**Screening results: lattice parameter a and density for crystals of the Cu3Au type**

The table below lists the lattice parameter a and density of 10 crystals of the Cu3Au type, all calculated with RPBE in VASP 6.6.1.

| crystal | a (Å) | density (g/cm³) |
|---|---|---|
| FeNi3 | 3.5819 | 8.38 |
| AlNi3 | 3.5993 | 7.23 |
| Cu3Au | 3.8241 | 11.51 |
| Os3Ge | 3.8962 | 18.06 |
| Al3Pd | 3.9881 | 4.90 |
| ScAl3 | 4.1362 | 2.95 |
| Ga3Se | 4.4788 | 5.33 |
| In3As | 4.7288 | 6.58 |
| GdIn3 | 4.7354 | 7.84 |
| SrBi3 | 5.1404 | 8.73 |

At the top of the range, the lattice parameter a of SrBi3 is largest, at 5.1404 Å. At the bottom sits FeNi3, with 3.5819 Å. The lattice parameter a does not follow the density in any obvious way here.

RPBE usually gives volumes slightly larger than measured, so densities come out slightly too low.